The following values of Young's modulus, bulk modulus and formation energy were obtained from PBEsol calculations in VASP for 11 crystals of space group R-3m that contain gold.

| crystal | Young's modulus (GPa) | bulk modulus (GPa) | formation energy (eV/atom) |
|---|---|---|---|
| GaAuS2 | 63.85 | 80.4 | −0.4055 |
| AlGaAu2O4 | 178.54 | 184.1 | −1.6061 |
| BeAu | 84.76 | 153.5 | 0.0340 |
| ScAuTe2 | 25.89 | 41.8 | −0.6241 |
| AlAuS2 | 81.88 | 86.4 | −0.7441 |
| AuPt | 148.73 | 228.6 | 0.0268 |
| InAuS2 | 41.67 | 66.4 | −0.3797 |
| Rb2KAu3Sb2 | 19.60 | 20.2 | −0.3971 |
| ScAuS2 | 47.66 | 70.1 | −1.1963 |
| LiAu3O2 | 27.22 | 93.7 | −0.4535 |
| AuIrS2 | 106.34 | 134.7 | −0.3498 |

Within this table, the bulk modulus and the formation energy appear to be unrelated.